The table below lists the maximum gap near the Fermi level and change in volume per atom of 14 point defects in crystals that contain nitrogen, all of which I calculated with PBE in Quantum ESPRESSO.

| crystal | crystal structure | defect | max. gap near the Fermi level (eV) | change in volume (%) |
|---|---|---|---|---|
| AlGa2N3 | R3 | 16.7% S | 1.8 | 13.97 |
| Hf3Si3N8 | R3 | Ge-doped, cell of 28 atoms | 1.2 | 5.26 |
| Na2LiC3N3O3 | Cm | P-doped, cell of 36 atoms | 3.7 | 5.00 |
| Si3N4 | I-43d | 16.7% Ga | 3.9 | 4.64 |
| AlGa2In3N6 | Cm | S-doped, cell of 36 atoms | 0.5 | 3.73 |
| AlGa3In4N8 | Pm | Sn-doped, cell of 32 atoms | 0.3 | 2.59 |
| HfAlN2F | P-6m2 | 25% Zn | 1.7 | 1.94 |
| AlN | zinc blende | In-doped, cell of 54 atoms | 3.2 | 1.58 |
| Mg2SiGeN4 | Pc | O-doped, cell of 32 atoms | 2.6 | 1.36 |
| Si2N2O | Cmc2_1 | Ge-doped, cell of 30 atoms | 4.6 | 1.30 |
| NaLiSi2Ge2N6 | Cm | 5.56% C | 2.0 | 0.85 |
| Y2ScInN4 | Pmmm | O-doped, cell of 32 atoms | 0.4 | 0.84 |
| GaAlN2 | Pm | 6.25% C | 2.1 | 0.70 |
| GaInN2 | R-3m | Si-doped, cell of 28 atoms | 0.5 | 0.41 |

I find the largest maximum gap near the Fermi level for Ge-doped Si2N2O and the smallest for Sn-doped AlGa3In4N8, at 4.6 eV and 0.3 eV respectively. Sorting the crystals by maximum gap near the Fermi level brings no clear order into their change in volume per atom. Taking only the 4 crystals that contain indium, I get a mean maximum gap near the Fermi level of 0.4 eV. For the rest the mean is 2.7 eV.